For 11 crystals of space group R-3m, the minimum direct gaps were calculated with HSE03 in VASP 6.6.1 and collected in the table below. Before these calculations, all structures were relaxed with PBEsol. The mean atomic mass was worked out from the formula and was not part of the computed results.

```
crystal      minimum direct gap (eV)  mean atomic mass (u)
KNa4CuSb2                      1.510                    55
ScInN2                         3.539                    47
Sc3AlN4                        2.431                    27
Pb7Se3S4                       0.587                   130
InAgO2                         2.329                    64
AgHF2                          3.259                    37
AlCuO2                         3.783                    31
KNa4AuSb2                      1.336                    71
Cs4NbGaCl12                    1.551                    62
Cs4TaGaCl12                    2.125                    67
YOF                            6.401                    41
```

The minimum direct gap was largest for YOF and smallest for Pb7Se3S4, with values of 6.401 eV and 0.587 eV. A larger minimum direct gap tended to go with a lower mean atomic mass in this table. An example that did not follow was YOF against Sc3AlN4. The minimum direct gap was 6.401 eV for YOF and 2.431 eV for Sc3AlN4, yet the mean atomic mass of YOF (41 u) was higher than that of Sc3AlN4 (27 u). The 3 crystals that contain oxygen averaged 4.171 eV in minimum direct gap, while all other crystals averaged 2.042 eV.